For 8 crystals of space group P3m1, the mean nearest-neighbour distance, minimum optical phonon frequency and elastic constant C12 were calculated with MACE-MPA-0, using MACE 0.3.16. The results are collected in the following table. The column with the mean atomic mass did not come from the calculations but from the formulas.

| crystal | mean nearest-neighbour distance (Å) | mean atomic mass (u) | min. optical phonon at Γ (cm⁻¹) | C12 (GPa) |
|---|---|---|---|---|
| Zr2NbAl3N6 | 2.129 | 36.70 | 73 | 172.9 |
| HfNb2SiC2 | 2.309 | 69.40 | 92 | 128.0 |
| Co8Pd3Ir3 | 2.546 | 97.67 | 25 | 169.3 |
| CoCuAgIr | 2.585 | 105.64 | 47 | 142.3 |
| Ta3W3C4 | 2.158 | 114.24 | 21 | 217.1 |
| ZnCd2CuO4 | 2.068 | 52.22 | 34 | 87.6 |
| B5SbN6 | 1.627 | 21.65 | 87 | 161.3 |
| ZnPbSeS | 2.544 | 95.90 | 26 | 25.3 |

Between the elastic constant C12 and the minimum optical phonon frequency, no clear relation could be made out for these crystals.